## Calculated band gaps for crystals that contain lutetium

For 16 crystals that contain lutetium the table gives band gaps. The numbers were calculated with PBE, run in ABINIT 10.8.3. The atoms sit where a prior PBEsol relaxation put them. The formula alone gives the mean atomic mass. It does not depend on the calculations.

| crystal | structure | band gap (eV) | mean atomic mass (u) |
|---|---|---|---|
| LuNiSb | half-Heusler | 0.2 | 118.47 |
| Lu2O3 | P-3m1 | 4.0 | 79.59 |
| Lu2O3 | R-3c | 4.1 | 79.59 |
| LuScSi2O7 | C2 | 4.8 | 35.28 |
| LuTaO4 | P2/c | 4.1 | 69.99 |
| Lu2Ti2O7 | Fd-3m | 2.5 | 50.70 |
| LuHf2B6 | R-3m | 0.0 | 66.31 |
| Lu2HfB6 | R-3m | 0.0 | 65.92 |
| LuH2 | fluorite | 0.0 | 59.00 |
| Lu2SO2 | P-3m1 | 3.1 | 82.80 |
| LuB2 | P6/mmm | 0.0 | 65.53 |
| LuCuNCl | P3m1 | 1.6 | 71.99 |
| La2LuScO6 | Pm | 3.5 | 59.37 |
| LuCuIN | P3m1 | 1.2 | 94.86 |
| Ba3Lu2S6 | I4/mmm | 1.5 | 86.75 |
| RbLuAsI | R3m | 2.0 | 115.56 |

Compare LuH2 and La2LuScO6: the mean atomic mass is almost equal (59.00 u against 59.37 u), the band gap is not (0.0 eV against 3.5 eV). Plot band gap against mean atomic mass for this set and you get a scatter without an obvious trend. Split the table: the 7 crystals that contain oxygen average 3.7 eV in band gap, the remaining ones 0.7 eV. The band gaps here come from PBE, which usually puts them below the measured values.